The values below were calculated, not measured. They cover Fermi velocity and density of states near the Fermi level for 9 crystals that contain titanium and were obtained with LAK in VASP 6.6.1. The mean atomic mass needed no calculation beyond the formula.

```
crystal            mean atomic mass (u)  mean Fermi velocity (×10⁵ m/s)  DOS within 0.2 eV of the Fermi level (states/eV per atom)
TiH2 (fluorite)                      17                             2.0                                                       0.56
TiSe (WC type)                       63                             2.3                                                       0.19
TiSi (I-4m2)                         38                             4.1                                                       0.34
Ti2O (CdI2 type)                     37                             4.2                                                       0.32
TiAl2Ni (P4/mmm)                     40                             4.2                                                       0.45
Ti2RuMo (Heusler)                    73                             4.5                                                       1.01
ZrTiN2 (P-6m2)                       42                             4.8                                                       0.30
Ti2CN (P4/mmm)                       30                             6.2                                                       0.31
TiN (rock salt)                      31                             7.2                                                       0.42
```

At the top of the range in Fermi velocity stood TiN with 7.2 ×10⁵ m/s, and at the bottom TiH2 with 2.0 ×10⁵ m/s. Across these crystals, the Fermi velocity showed no clear dependence on the density of states near the Fermi level.